Table of formation energy, mean nearest-neighbour distance and net spin moment per atom for crystals of three elements

In this exercise we look at 12 crystals of three elements. Their formation energy, mean nearest-neighbour distance and net spin moment per atom were calculated with PBEsol, using the unnamed code, and are listed in the table. One column is not a calculated result: the mean atomic mass, which is fixed by the formula.

```json
[
  {"crystal": "Zr2V3N5 (R-3m)", "formation energy (eV/atom)": -1.38, "mean nearest-neighbour distance (Å)": 2.1166, "mean atomic mass (u)": 41, "net moment per atom (μB)": 0.00},
  {"crystal": "FeRh2S4 (C2/m)", "formation energy (eV/atom)": -0.51, "mean nearest-neighbour distance (Å)": 2.2873, "mean atomic mass (u)": 56, "net moment per atom (μB)": 0.00},
  {"crystal": "Mg2VO3 (C2/m)", "formation energy (eV/atom)": -2.39, "mean nearest-neighbour distance (Å)": 2.0714, "mean atomic mass (u)": 25, "net moment per atom (μB)": 0.00},
  {"crystal": "ZrVN2 (P4/mmm)", "formation energy (eV/atom)": -1.40, "mean nearest-neighbour distance (Å)": 2.1804, "mean atomic mass (u)": 43, "net moment per atom (μB)": 0.20},
  {"crystal": "CoPtB (Ima2)", "formation energy (eV/atom)": -0.12, "mean nearest-neighbour distance (Å)": 2.0815, "mean atomic mass (u)": 88, "net moment per atom (μB)": 0.22},
  {"crystal": "CaIr2O6 (P-31m)", "formation energy (eV/atom)": -1.31, "mean nearest-neighbour distance (Å)": 1.9989, "mean atomic mass (u)": 58, "net moment per atom (μB)": 0.22},
  {"crystal": "TaVO4 (P-4m2)", "formation energy (eV/atom)": -2.51, "mean nearest-neighbour distance (Å)": 1.9804, "mean atomic mass (u)": 49, "net moment per atom (μB)": 0.33},
  {"crystal": "LiVSe2 (R-3m)", "formation energy (eV/atom)": -0.88, "mean nearest-neighbour distance (Å)": 2.5795, "mean atomic mass (u)": 54, "net moment per atom (μB)": 0.50},
  {"crystal": "BiFeO3 (R3m)", "formation energy (eV/atom)": -1.20, "mean nearest-neighbour distance (Å)": 1.9862, "mean atomic mass (u)": 63, "net moment per atom (μB)": 0.62},
  {"crystal": "Li2MnCl4 (Cmmm)", "formation energy (eV/atom)": -1.53, "mean nearest-neighbour distance (Å)": 2.5115, "mean atomic mass (u)": 30, "net moment per atom (μB)": 0.71},
  {"crystal": "FeNi6Pt (Pmm2)", "formation energy (eV/atom)": -0.05, "mean nearest-neighbour distance (Å)": 2.4719, "mean atomic mass (u)": 75, "net moment per atom (μB)": 0.86},
  {"crystal": "MnCoNi6 (R-3m)", "formation energy (eV/atom)": 0.08, "mean nearest-neighbour distance (Å)": 2.3925, "mean atomic mass (u)": 58, "net moment per atom (μB)": 1.01}
]
```

On the whole, the mean atomic mass is higher where the formation energy is higher. Compare Zr2V3N5 with TaVO4. The formation energy of Zr2V3N5 is higher (−1.38 eV/atom against −2.51 eV/atom), while its mean atomic mass is lower (41 u against 49 u). Likewise, FeRh2S4 does not fit the pattern when set beside BiFeO3. Its formation energy is higher (−0.51 eV/atom against −1.20 eV/atom), yet the mean atomic mass of FeRh2S4 is lower than that of BiFeO3, 56 u against 63 u. At the top of the range of formation energy is MnCoNi6 with 0.08 eV/atom. At the bottom is TaVO4 with −2.51 eV/atom.